# Films that contain carbon, calculated ionisation energy, band gap and electron affinity

Each row gives ionisation energy, band gap and electron affinity for one of 12 films that contain carbon. The numbers were calculated with HSE06@PBE, using GPAW. Structure relaxation was done separately, with PBE.

\begin{tabular}{lrrrrr}
\hline
crystal & crystal structure & film & ionisation energy (eV) & band gap (eV) & electron affinity (eV) \\
\hline
Al2TeC(11-20) & R3m & 5.5 Å & 4.8 & 0.9 & 3.924 \\
Cs2PdC2(11-20) & P-3m1 & 11.5 Å & 3.1 & 2.1 & 1.065 \\
Al2CO(11-20) & P-6m2 & 8.7 Å & 5.7 & 3.2 & 2.538 \\
PbCO3(001) & Pnma & 4.3 Å & 7.0 & 4.8 & 2.125 \\
NbGaC2(10-10) & P6\_3mc & 5.9 Å & 3.6 & 0.6 & 3.021 \\
CsCSN(100) & – & 8 Å, S at the surface & 6.2 & 5.0 & 1.179 \\
NaC(110) & I4\_1/acd & 4.8 Å & 5.6 & 4.8 & 0.789 \\
Si2SnC3(100) & Imm2 & 9.7 Å & 5.6 & 1.0 & 4.599 \\
Na4ZrCO6(100) & C2 & 4.7 Å & 5.4 & 3.9 & 1.482 \\
HfSiC2(11-20) & R3m & 8.3 Å & 4.2 & 1.4 & 2.735 \\
SiC(10-10) & P6\_3mc & 8.1 Å, H-capped & 5.6 & 3.8 & 1.863 \\
Al2CS(11-20) & R3m & 3.5 Å & 5.4 & 2.7 & 2.737 \\
\hline
\end{tabular}

The band gap and the electron affinity tend to move in opposite directions. An example against the trend: PbCO3(001) has a band gap of 4.8 eV, Cs2PdC2(11-20) one of 2.1 eV. The electron affinity of PbCO3(001) is 2.125 eV, which is larger than 1.065 eV for Cs2PdC2(11-20). Averaged over the 3 crystals that contain oxygen, the band gap is 4.0 eV. For the rest it is 2.5 eV.